We calculated the mean nearest-neighbour distance, density and minimum direct gap for 10 crystals that contain iodine with vdW-DF-cx in SIESTA 5.4.2. The results are given in the table.

```
crystal,structure,mean nearest-neighbour distance (Å),density (g/cm³),minimum direct gap (eV)
K3LaI6,Fm-3m,3.409,3.25,3.4
PbIBr,R3m,3.124,5.97,2.4
LaI3,R-3,3.167,4.67,2.9
GeBi2As2I2,R-3m,2.996,7.02,0.2
K5ICl4,R-3m,3.204,2.29,3.8
PbIF,P4/nmm,2.841,7.50,1.6
Mg2IBr3,P3m1,2.758,3.93,3.2
Sc2I3Br3,R3,2.729,4.59,2.2
LaIO,P4/nmm,2.750,6.09,3.2
Ba2I2O,Ibam,2.934,5.16,3.5
```

In this set, the minimum direct gap ranged from 0.2 eV for GeBi2As2I2 to 3.8 eV for K5ICl4. When the crystals were compared by density and by minimum direct gap, a higher density was mostly matched by a smaller minimum direct gap. For LaIO compared with Sc2I3Br3, the tendency was reversed. The density was 6.09 g/cm³ against 4.59 g/cm³, while the minimum direct gap was 3.2 eV against 2.2 eV, so LaIO had the higher density and still the larger minimum direct gap.